## Crystals that contain nitrogen: mean nearest-neighbour distance and band gap

This brief covers 7 crystals that contain nitrogen. Their mean nearest-neighbour distance and band gap, as listed in the table, were calculated with r2SCAN in VASP 6.6.1.

| crystal | structure | mean nearest-neighbour distance (Å) | band gap (eV) |
|---|---|---|---|
| B6P5N | Cm | 1.8009 | 1.446 |
| Ti2N2O | Cc | 1.8900 | 1.707 |
| Al5InN6 | P31m | 1.9045 | 3.643 |
| ScGa2InN4 | P4mm | 2.0693 | 1.166 |
| NbBrN | Pmn2_1 | 2.1337 | 0.000 |
| HfTiNbN3 | I4mm | 2.1416 | 0.000 |
| HfTaN2 | P4/mmm | 2.2257 | 0.000 |

A close agreement in mean nearest-neighbour distance between Ti2N2O (1.8900 Å) and Al5InN6 (1.9045 Å) is not reflected in their band gap, which is 1.707 eV for Ti2N2O and 3.643 eV for Al5InN6. As a rule, though not without exception, the crystals with a larger mean nearest-neighbour distance show a smaller band gap. Al5InN6 and B6P5N run against this tendency. The mean nearest-neighbour distance of Al5InN6 is larger (1.9045 Å against 1.8009 Å), yet its band gap is larger (3.643 eV against 1.446 eV).